The maximum zone-centre phonon frequency without LO shift and volume per atom of crystals of space group I-4m2

The following table gathers the maximum zone-centre phonon frequency without LO shift and volume per atom of 17 crystals of space group I-4m2. All values come from calculations with PBE, carried out in SIESTA.

```
crystal    max. phonon at Γ, no LO shift (cm⁻¹)  volume per atom (Å³)
CdHg4Te5                                    150                 35.62
ZrHfSe4                                     199                 26.78
GeSb2S4                                     212                 24.20
Sc2GeTe4                                    220                 29.82
ZnPb2Se2S                                   230                 33.65
GaIn2As3                                    234                 28.09
ZnCd2Se2S                                   266                 26.70
In3As2P                                     288                 28.98
Zn4CdS5                                     335                 21.00
Mg2ZnSe2S                                   342                 25.05
AlIn2AsP2                                   387                 25.61
AlSb2AsP2                                   415                 27.30
Au2PdPbO4                                   448                 14.60
CsGaF4                                      579                 21.41
HfTiO4                                      663                 13.02
Si4SnC5                                     868                 11.70
Hf2WSiO8                                    901                 12.05
```

On the whole, crystals with a larger volume per atom tend to have a lower maximum zone-centre phonon frequency without LO shift, although the trend is not without exceptions. Looking closely, In3As2P and GeSb2S4 do not fit the pattern. The volume per atom is 28.98 Å³ for In3As2P and 24.20 Å³ for GeSb2S4, while the maximum zone-centre phonon frequency without LO shift is 288 cm⁻¹ for In3As2P and 212 cm⁻¹ for GeSb2S4, so the maximum zone-centre phonon frequency without LO shift of In3As2P is higher. If we separate out the 3 crystals that contain oxygen, their mean volume per atom comes to 13.22 Å³, compared with 26.14 Å³ for the others. The volume per atom ranges from 11.70 Å³ for Si4SnC5 up to 35.62 Å³ for CdHg4Te5. We should keep in mind that such calculations say nothing about whether every one of these crystals can be made. Some of them are known only on paper.